Below you will find 9 crystals that contain hafnium, together with their formation energy and volume per atom. These numbers were calculated using Quantum ESPRESSO 7.5 and PBEsol. Only the mean atomic mass column was not calculated in this way: it is taken from the formula.

| crystal | mean atomic mass (u) | formation energy (eV/atom) | volume per atom (Å³) |
|---|---|---|---|
| Hf2VC3 (I4/mmm) | 74.0 | -0.7120 | 11.2 |
| HfAl2PbO6 (R32) | 53.6 | -2.6399 | 10.4 |
| Hf2S (P6_3/mmc) | 129.7 | -1.1266 | 18.8 |
| HfCoBi (half-Heusler) | 148.8 | -0.3959 | 19.1 |
| HfN (wurtzite) | 96.2 | -1.4248 | 14.4 |
| HfTi5N6 (C2/m) | 41.8 | -1.9404 | 9.7 |
| Hf2CrCN2 (I4/mmm) | 74.8 | -1.2019 | 10.8 |
| Hf2NbN3 (I4/mmm) | 82.0 | -1.7209 | 11.1 |
| Ca2Hf4ZnSnO12 (Immm) | 58.5 | -3.0427 | 12.5 |

The largest volume per atom in this table is that of HfCoBi, 19.1 Å³, while the smallest is that of HfTi5N6, 9.7 Å³. Broadly speaking, where the volume per atom is larger, the mean atomic mass is higher as well. Compare Ca2Hf4ZnSnO12 with Hf2CrCN2. Although Ca2Hf4ZnSnO12 has the larger volume per atom of the two (12.5 Å³ and 10.8 Å³), its mean atomic mass of 58.5 u is lower than the 74.8 u of Hf2CrCN2.